# Ionisation energy and band gap of films with (100) faces

Given below are ionisation energy and band gap of 9 films with (100) faces, as calculated with PBE using GPAW. The geometries used here come from an earlier relaxation with r2SCAN.

| crystal | crystal structure | film | ionisation energy (eV) | band gap (eV) |
|---|---|---|---|---|
| KCdSb(100) | P4/nmm | 19.2 Å | 3.21 | 0.297 |
| Pb2SeS(100) | P4/nmm | 8.6 Å | 4.52 | 1.142 |
| HfO2(100) | P4_2/nmc | 8.9 Å | 5.03 | 3.207 |
| Al2GaAs3(100) | Imm2 | 12.1 Å | 5.07 | 1.060 |
| ZnCd2Te3(100) | Imm2 | 8.9 Å | 5.25 | 1.598 |
| SrBiIO2(100) | Cmcm | 11.7 Å | 5.82 | 1.471 |
| CdHgS2(100) | Pca2_1 | 7.2 Å | 5.82 | 1.367 |
| HfSnO4(100) | C2/m | 10.5 Å | 5.83 | 1.742 |
| ScTaO4(100) | I-4m2 | 7.8 Å | 7.08 | 3.377 |

ScTaO4(100) has the highest ionisation energy in the table, at 7.08 eV. KCdSb(100) has the lowest, at 3.21 eV. A tendency is seen: as the band gap rises, the ionisation energy mostly rises with it. Compare HfO2(100) (band gap 3.207 eV, ionisation energy 5.03 eV) with CdHgS2(100) (band gap 1.367 eV, ionisation energy 5.82 eV). HfO2(100) has the larger band gap, yet the lower ionisation energy. The mean ionisation energy is 5.94 eV for the 4 crystals that contain oxygen and 4.77 eV for all others.